For 9 crystals of space group R3, band gap, formation energy and mean nearest-neighbour distance were calculated with PBEsol in GPAW 26.7.0, and the table gives the results.

| crystal | band gap (eV) | formation energy (eV/atom) | mean nearest-neighbour distance (Å) |
|---|---|---|---|
| ScAlGaBiO6 | 2.866 | -2.395 | 1.9934 |
| AlBi3O6 | 2.177 | -1.581 | 2.0615 |
| NaLiBi2O6 | 0.711 | -1.213 | 2.1103 |
| Co3PtSi4 | 0.000 | -0.596 | 2.3497 |
| Ti3Nb3SnSb | 0.000 | -0.345 | 2.6683 |
| Zr3Nb3SnSb | 0.000 | -0.322 | 2.7641 |
| Pt4Bi7Sb | 0.000 | -0.280 | 2.7389 |
| Hf3Nb3SnSb | 0.000 | -0.260 | 2.7619 |
| ZrSi5Ge2C4 | 0.547 | 0.052 | 2.0051 |

As a rule, though not in every case, the crystals with a larger band gap have a smaller mean nearest-neighbour distance. The tendency fails for AlBi3O6 and ZrSi5Ge2C4: band gap 2.177 eV against 0.547 eV, mean nearest-neighbour distance 2.0615 Å against 2.0051 Å. The crystal with the larger band gap, AlBi3O6, has the larger mean nearest-neighbour distance. Zr3Nb3SnSb has the largest mean nearest-neighbour distance in the table, 2.7641 Å. The smallest belongs to ScAlGaBiO6, with 1.9934 Å. The mean nearest-neighbour distance shows no steady trend along Ti3Nb3SnSb 2.6683 Å, Zr3Nb3SnSb 2.7641 Å, Hf3Nb3SnSb 2.7619 Å, where a single element is replaced by the next one down its group.